## Calculated substitution energy and maximum atomic spin moment of aluminium-doped crystals

This table gives substitution energy and maximum atomic spin moment for 11 aluminium-doped crystals. The values are not measured. They were calculated with PBE, using VASP.

```
crystal    crystal structure                                                               defect  substitution energy (eV)  max. spin moment of an atom (μB)
Mn2HgSn                 Pmmm                                           Al-doped, cell of 32 atoms                     -0.57                              3.44
KMn2As2               I4/mmm                                           Al-doped, cell of 25 atoms                     -0.38                              3.23
FeCu2GeS4              I-42m                                           Al-doped, cell of 32 atoms                     -1.76                              3.21
FeCoNi                  I4mm                                           Al-doped, cell of 27 atoms                     -1.02                              2.60
FeSn                  P6/mmm                                           Al-doped, cell of 36 atoms                     -0.37                              1.99
VFeB2                   Amm2                                           Al-doped, cell of 28 atoms                      0.80                              1.79
Fe                    I4/mmm                                           Al-doped, cell of 32 atoms                     -0.68                              1.70
Zr2SiSnO8              I-4m2                                           Al-doped, cell of 48 atoms                      2.26                              0.12
MgSiO3                   R32                                           Al-doped, cell of 40 atoms                      0.98                              0.11
LiC                     Immm  Al-doped, −1.5% biaxial strain in the (100) plane, cell of 32 atoms                      3.38                              0.08
Si3N4                  I-43d                                           Al-doped, cell of 28 atoms                      0.91                              0.07
```

The maximum atomic spin moment is largest for Al-doped Mn2HgSn, at 3.44 μB, and smallest for Al-doped Si3N4, at 0.07 μB. Crystals with a higher substitution energy mostly have a smaller maximum atomic spin moment. This is a tendency, not a strict rule. The tendency does not hold for Al-doped Mn2HgSn and Al-doped FeCu2GeS4. For Al-doped Mn2HgSn, the substitution energy is -0.57 eV and the maximum atomic spin moment is 3.44 μB. For Al-doped FeCu2GeS4, they are -1.76 eV and 3.21 μB. So Al-doped Mn2HgSn has the higher substitution energy but the larger maximum atomic spin moment.